Values of maximum atomic spin moment and maximum gap near the Fermi level for point defects in crystals that contain niobium

We calculated the maximum atomic spin moment and maximum gap near the Fermi level of 13 point defects in crystals that contain niobium with PBEsol, using VASP, and collected the results in this table. Before these calculations, all structures had been relaxed with PBE.

\begin{tabular}{lrrrr}
\hline
crystal & crystal structure & defect & max. spin moment of an atom (μB) & max. gap near the Fermi level (eV) \\
\hline
TaNb2BiO10 & Amm2 & Hf-doped, cell of 28 atoms & 0.2 & 1.1 \\
TaNbAl2N4O2 & P1 & Al vacancy (site 1 of 2), cell of 29 atoms & 0.6 & 2.4 \\
Li2TaNbO6 & R3 & Nb vacancy, cell of 39 atoms & 0.8 & 2.2 \\
LaYNb2O8 & C2 & Nb interstitial, cell of 25 atoms & 0.4 & 2.3 \\
Li16Nb2N8O & R-3 & Li vacancy (next to 6 Li, 3 N and 1 O), cell of 26 atoms & 0.1 & 3.5 \\
NaLiNbSbO6 & R3 & Mo-doped, cell of 40 atoms & 0.6 & 2.1 \\
Nb2O5 & C2/c & N-doped, cell of 28 atoms & 0.5 & 1.4 \\
Rb3NbO8 & I-42m & Rb vacancy (8-fold site), cell of 23 atoms & 0.1 & 2.6 \\
K2TaNbO6 & P4/mmm & Ru-doped, cell of 40 atoms & 1.7 & 0.8 \\
Na2TaNbO6 & R3 & N-doped, cell of 30 atoms & 0.5 & 1.6 \\
LiNbO3 & R3c & Li-on-Nb antisite, cell of 40 atoms & 0.8 & 2.7 \\
Li2NbBiO6 & R-3 & Sn-doped, cell of 40 atoms & 0.1 & 1.1 \\
CaZrNb2O8 & C2 & Nb vacancy (site 1 of 2), cell of 23 atoms & 0.9 & 2.1 \\
\hline
\end{tabular}

For this set, the maximum gap near the Fermi level and the maximum atomic spin moment look largely unrelated.